Calculations with PBEsol in the unnamed code supplied the change in volume per atom and substitution energy shown for the 9 mercury-doped crystals that contain antimony in this table.

```
crystal       crystal structure                      defect  change in volume (%)  substitution energy (eV)
Ta2AgSb3                  P-4m2  Hg-doped, cell of 24 atoms                 0.799                       0.1
InSb                       Cmcm  Hg-doped, cell of 24 atoms                 1.061                       0.3
In3Sb2P                    P3m1  Hg-doped, cell of 24 atoms                −0.682                       0.5
Al6InSb7                    R3m  Hg-doped, cell of 56 atoms                −0.267                       0.5
GaInSb2                      Cm  Hg-doped, cell of 24 atoms                −0.562                       0.6
Zn2Sn2SbAs3                  C2  Hg-doped, cell of 32 atoms                 1.457                       0.6
AlGaIn2Sb3As                 Cm  Hg-doped, cell of 32 atoms                −0.607                       0.7
GaAlSb2                   I-42d  Hg-doped, cell of 40 atoms                 0.551                       0.8
AlGaIn2SbAs3                 Pm  Hg-doped, cell of 32 atoms                 0.713                       1.0
```

Plotted against each other, the change in volume per atom and the substitution energy of these crystals scatter without a clear trend. At 1.0 eV, the substitution energy of Hg-doped AlGaIn2SbAs3 is the highest listed, whereas that of Hg-doped Ta2AgSb3, at 0.1 eV, is the lowest. Separating out the 4 crystals that contain gallium gives a mean substitution energy of 0.8 eV for that group and 0.4 eV for the remainder.

The energies listed are for neutral defects, with atoms exchanged against the pure elements.